This table gives the mean nearest-neighbour distance, minimum direct gap and surface energy of 17 films with (100) faces as calculated with r2SCAN in VASP 6.6.1.

```
crystal           crystal structure    film  mean nearest-neighbour distance (Å)  minimum direct gap (eV)  surface energy (J/m²)
SnPbTeSe(100)                P4/nmm   6.6 Å                                 2.81                     0.65                    0.4
In5As4P(100)                  I-4m2   8.6 Å                                 2.60                     1.21                    0.6
Al2InSb3(100)                  Imm2   8.9 Å                                 2.69                     1.22                    0.6
Al2BAsP2(100)                  Imm2   7.3 Å                                 2.11                     1.27                    1.0
Ga2InSbAs2(100)                Imm2   8.4 Å                                 2.51                     1.27                    0.5
Ga2In3P5(100)                    C2   9.0 Å                                 2.42                     1.49                    1.2
HfGeO4(100)                    Cmmm  12.9 Å                                 1.90                     1.75                    1.1
GaIn3Te2Se2(100)                 C2   4.1 Å                                 2.66                     1.86                    0.2
SnO2(100)                      Pbcn   4.7 Å                                 1.98                     1.89                    1.9
Ag3PS4(100)                  Pmn2_1   3.8 Å                                 2.17                     2.08                    0.4
Cd2Sn3O8(100)                  C2/m  10.6 Å                                 2.07                     2.24                    0.6
MgSb2O6(100)               P4_2/mnm   7.0 Å                                 1.95                     2.34                    1.5
ThSO(100)                    P4/nmm   5.9 Å                                 2.48                     2.90                    1.2
SiGeO4(100)                    Cmmm  15.3 Å                                 1.78                     3.56                    1.4
ZrHfO4(100)                    Cmmm  13.7 Å                                 2.01                     4.19                    1.1
ZrO2(100)                  P4_2/mnm   9.7 Å                                 2.02                     4.45                    1.3
BaClF(100)                   P4/nmm   6.5 Å                                 2.74                     5.34                    0.5
```

In most pairs of crystals, the one with the larger mean nearest-neighbour distance has the lower surface energy. The mean nearest-neighbour distance of Al2InSb3(100) is larger than that of Ag3PS4(100), 2.69 Å compared with 2.17 Å, and still its surface energy is higher: 0.6 J/m² for Al2InSb3(100), 0.4 J/m² for Ag3PS4(100).